The table lists the minimum optical phonon frequency, elastic constant C33 and elastic constant C11 of 12 crystals of space group R3m, all calculated with PET-OMAD-S in UPET.

| crystal | min. optical phonon at Γ (cm⁻¹) | C33 (GPa) | C11 (GPa) |
|---|---|---|---|
| Ga3In4Sb7 | 21.79 | 84.18 | 77.8 |
| CdSnBiSb | 21.96 | 48.66 | 64.2 |
| Ga2In5As6N | 24.73 | 120.83 | 99.0 |
| Mg5SeS4 | 38.13 | 85.64 | 80.8 |
| Zn4TeSeS2 | 38.42 | 120.86 | 107.4 |
| BBiAsP | 56.12 | 75.06 | 116.5 |
| BaZnGaPt | 56.26 | 78.83 | 118.2 |
| Ta3Nb2C5 | 62.71 | 188.59 | 258.6 |
| Al2GaInBN5 | 63.83 | 455.11 | 181.2 |
| GaInN2 | 101.33 | 303.45 | 249.2 |
| HfTi4CN4 | 107.10 | 435.02 | 454.5 |
| SrCaNCl | 116.45 | 96.51 | 108.2 |

- Crystals with a higher elastic constant C11 mostly have a higher minimum optical phonon frequency as well.
- Ta3Nb2C5 and SrCaNCl go against this tendency. Ta3Nb2C5 has the higher elastic constant C11 (258.6 GPa against 108.2 GPa), yet its minimum optical phonon frequency, 62.71 cm⁻¹, is lower than that of SrCaNCl, 116.45 cm⁻¹.
- The minimum optical phonon frequency is highest for SrCaNCl at 116.45 cm⁻¹ and lowest for Ga3In4Sb7 at 21.79 cm⁻¹.